# The surface energy and maximum atomic spin moment of films that contain platinum

The table summarizes PBEsol results from VASP 6.6.1 for the surface energy and maximum atomic spin moment of 11 films that contain platinum.

| crystal | crystal structure | film | surface energy (J/m²) | max. spin moment of an atom (μB) |
|---|---|---|---|---|
| MnAlPt(11-20) | P6_3/mmc | 8.6 Å | 1.884 | 3.538 |
| VPtSi(110) | half-Heusler | 8.1 Å | 1.943 | 1.673 |
| FeCoPt2(110) | Pmmm | 6.5 Å | 2.050 | 3.039 |
| VPt3(111) | Cu3Au type | 6.7 Å | 2.063 | 1.192 |
| CoPt(001) | Pmma | 18.2 Å | 2.112 | 1.936 |
| Ni2Pt(10-11) | P-3m1 | 4.3 Å | 2.409 | 0.827 |
| Co2Ni2Pt(11-20) | R3m | 5.1 Å | 2.410 | 1.923 |
| Ni3Pt(110) | P4/mmm | 3.7 Å | 2.426 | 0.747 |
| FePt(110) | P4/mmm | 3.8 Å | 2.462 | 3.053 |
| CoNiPt(110) | I4mm | 7.4 Å | 2.478 | 1.948 |
| Fe5Ni4Pt(110) | P4/mmm | 3.6 Å | 2.555 | 2.949 |

For these crystals, the maximum atomic spin moment and the surface energy appear to vary independently of each other. Although FeCoPt2(110) and FePt(110) are almost identical in maximum atomic spin moment (3.039 μB versus 3.053 μB), they differ noticeably in surface energy (2.050 J/m² versus 2.462 J/m²).